The density of states near the Fermi level and maximum atomic spin moment of crystals of space group P3m1

Below are 7 crystals of space group P3m1 with their density of states near the Fermi level and maximum atomic spin moment. Every value comes from an optB88-vdW calculation in VASP. The crystal structures had been relaxed with PBE+D3(BJ) before these calculations.

```
crystal    DOS within 0.2 eV of the Fermi level (states/eV per atom)  max. spin moment of an atom (μB)
VSnSe2S2                                                       0.399                             1.181
VMoSeS3                                                        0.262                             0.751
VWSeS3                                                         0.262                             0.751
VReSeS3                                                        0.730                             0.532
ReWSeS3                                                        0.485                             0.455
Re2TeSe3                                                       0.847                             0.167
NbReSe2S2                                                      0.775                             0.001
```

Averaged over the 4 crystals that contain rhenium, the density of states near the Fermi level is 0.709 states/eV per atom. For the remaining crystals it is 0.308 states/eV per atom. The density of states near the Fermi level and the maximum atomic spin moment tend to move in opposite directions: a higher density of states near the Fermi level usually comes with a smaller maximum atomic spin moment. Compare VSnSe2S2 with VMoSeS3: a higher density of states near the Fermi level for VSnSe2S2 (0.399 states/eV per atom against 0.262 states/eV per atom) comes with a larger maximum atomic spin moment (1.181 μB against 0.751 μB).